## Table: maximum shift of a host atom, defect formation energy and density of states near the Fermi level for point defects in crystals that contain strontium

All values below come from PBE calculations in VASP 6.6.1 and give the maximum shift of a host atom, defect formation energy and density of states near the Fermi level of 6 point defects in crystals that contain strontium.

| crystal | crystal structure | defect | max. shift of a host atom (Å) | defect formation energy (eV) | DOS within 0.4 eV of the Fermi level (states/eV per atom) |
|---|---|---|---|---|---|
| SrIrO3 | Cmcm | O vacancy (4-fold site), cell of 29 atoms | 0.057 | 3.501 | 0.5 |
| Sr5Si3 | I4/mcm | Si vacancy (8-fold site), cell of 31 atoms | 0.156 | 1.494 | 0.5 |
| SrPd2As2 | P4/nmm | Pd-on-As antisite (5-fold site), cell of 30 atoms | 0.323 | 1.427 | 0.5 |
| SrSi2 | I4_1/amd | O interstitial, cell of 31 atoms | 0.247 | −3.102 | 0.3 |
| SrAg2 | Imma | Ag vacancy, cell of 23 atoms | 0.120 | 0.732 | 0.4 |
| SrPd2 | cubic Laves | Pd vacancy, cell of 23 atoms | 0.034 | 1.725 | 0.4 |

- Across the table, defect formation energies and maximum shifts of a host atom mostly move in opposite directions.
- Not every pair follows the rule. The defect formation energy of the O vacancy in SrIrO3 is higher than that of the Pd vacancy in SrPd2, 3.501 eV against 1.725 eV, yet its maximum shift of a host atom, 0.057 Å, is larger than that of the Pd vacancy in SrPd2, 0.034 Å.
- The largest maximum shift of a host atom belongs to the Pd-on-As antisite in SrPd2As2 (0.323 Å), the smallest to the Pd vacancy in SrPd2 (0.034 Å).